Calculated distance to the site's neighbours, maximum gap near the Fermi level and change in volume per atom of point defects in crystals that contain magnesium

The table below lists the distance to the site's neighbours, maximum gap near the Fermi level and change in volume per atom of 13 point defects in crystals that contain magnesium, all calculated with PBEsol in GPAW.

| crystal | crystal structure | defect | mean distance to neighbours (Å) | max. gap near the Fermi level (eV) | change in volume (%) |
|---|---|---|---|---|---|
| MgZnCd2Te4 | I-4 | 25% Bi | 2.80 | 0.55 | 1.362 |
| MgHgTeSe | R3m | 25% In | 2.79 | 0.27 | 1.582 |
| MgCdTe2 | R3m | 25% V, +0.75% biaxial strain in the (0001) plane | 2.70 | 0.55 | -1.177 |
| MgZnCdS3 | P3m1 | Se-doped, cell of 24 atoms | 2.67 | 0.54 | 1.289 |
| MgIn2S4 | spinel | Se-doped, cell of 28 atoms | 2.66 | 1.56 | 0.912 |
| MgGa2SnAs4 | I-42m | Hg-doped, cell of 40 atoms | 2.62 | 0.24 | 0.882 |
| MgZn2CdSe4 | Pm | 12.5% Ga | 2.57 | 0.81 | 1.404 |
| Mg3ZnCd2Se6 | Cm | 16.7% P | 2.51 | 1.10 | -1.338 |
| Mg2ZnCdO4 | P3m1 | 6.25% Cl | 2.38 | 0.71 | 4.274 |
| MgZn4O5 | Cm | F-doped, cell of 30 atoms | 2.17 | 0.96 | 1.966 |
| MgZn3O4 | P3m1 | Cd-doped, cell of 32 atoms | 2.14 | 0.92 | 1.903 |
| MgZnGe2O6 | R3 | Sb-doped, cell of 40 atoms | 2.05 | 2.43 | 3.159 |
| Mg3Zn2O5 | R-3m | Al-doped, cell of 40 atoms | 1.98 | 2.31 | 0.710 |

The maximum gap near the Fermi level is largest for Sb-doped MgZnGe2O6, at 2.43 eV, and smallest for Hg-doped MgGa2SnAs4, at 0.24 eV. As a rule, though not without exceptions, the crystals whose maximum gap near the Fermi level is larger are those whose distance to the site's neighbours is smaller. Not every pair follows the trend. Compare Se-doped MgIn2S4 and Mg2ZnCdO4 with 6.25% Cl: the maximum gap near the Fermi level is 1.56 eV for Se-doped MgIn2S4 and 0.71 eV for Mg2ZnCdO4 with 6.25% Cl, while the distance to the site's neighbours is 2.66 Å and 2.38 Å, so here the distance to the site's neighbours is larger for the crystal whose maximum gap near the Fermi level is larger. Averaged over the 5 crystals that contain oxygen, the maximum gap near the Fermi level comes to 1.47 eV, compared with 0.70 eV for the rest of the table.